Listed below are 12 crystals of space group R3m that contain molybdenum with their density, density of states near the Fermi level and volume per atom, calculated in VASP at the r2SCAN level. Unlike the other columns, the mean atomic mass comes directly from the formula.

```
crystal     density (g/cm³)  DOS within 0.2 eV of the Fermi level (states/eV per atom)  volume per atom (Å³)  mean atomic mass (u)
NbMoSiC                 7.0                                                      0.820                13.629                    57
ZrMoCN                  7.8                                                      0.368                11.338                    53
WMoN                   13.5                                                      0.525                12.065                    98
TiMoSiC                 5.9                                                      0.735                13.051                    46
HfMoCN                 11.2                                                      0.372                11.092                    75
Ti3Mo2C2N3              6.7                                                      0.426                 9.961                    40
TiMoCN                  7.0                                                      0.371                10.036                    42
TaNbMo3                11.3                                                      0.475                16.533                   112
TaMoSiC                 9.7                                                      0.769                13.557                    79
TiTaW5Mo               16.0                                                      0.549                16.103                   155
ZrMoSiC                 6.5                                                      0.300                14.547                    57
TiMoC                   6.8                                                      0.683                12.729                    52
```

The volume per atom and the mean atomic mass tend to rise together: where the volume per atom is larger, the mean atomic mass is mostly higher as well. Compared with HfMoCN, TiMoSiC has a larger volume per atom (13.051 Å³ against 11.092 Å³) but a mean atomic mass that is lower (46 u against 75 u). This pair runs against the tendency. Splitting the table gives 5 crystals that contain nitrogen, with a mean volume per atom of 10.898 Å³. The other crystals average 14.307 Å³.